**Table of defect formation energy and density of states near the Fermi level for point defects in crystals that contain carbon**

For 8 point defects in crystals that contain carbon, I calculated the defect formation energy and density of states near the Fermi level with PBEsol in Quantum ESPRESSO 7.5. The results are in the table below.

```
crystal    crystal structure                                                                defect  defect formation energy (eV)  DOS within 0.4 eV of the Fermi level (states/eV per atom)
LaC2                  I4/mmm                                      O interstitial, cell of 25 atoms                         -2.64                                                        0.3
GaMo2C              P6_3/mmc                                           C vacancy, cell of 31 atoms                          0.22                                                        0.5
HfTiNbC3                P3m1                                   Nb-on-Hf antisite, cell of 24 atoms                          0.65                                                        0.3
ZrNbCN                   R3m                                           C vacancy, cell of 27 atoms                          1.38                                                        0.4
Zr2Hf2C3N               R-3m                   C vacancy (next to 3 Hf and 3 Zr), cell of 31 atoms                          1.85                                                        0.2
HfNbCN                P4/mmm  N vacancy, +1.5% biaxial strain in the (001) plane, cell of 31 atoms                          3.33                                                        0.4
Ta4C3                    R3m                            Ta vacancy (site 4 of 4), cell of 27 atoms                          4.53                                                        0.4
Zr6AlSiC4              P-6m2                            Zr vacancy (site 2 of 3), cell of 35 atoms                          5.52                                                        0.3
```

The highest defect formation energy belongs to the Zr vacancy in Zr6AlSiC4 (5.52 eV), and the lowest defect formation energy to the O interstitial in LaC2 (-2.64 eV). Across these crystals, the defect formation energy and the density of states near the Fermi level vary without any clear relation to each other. All defects considered here are neutral. Their energies are given for atoms exchanged with the pure elements.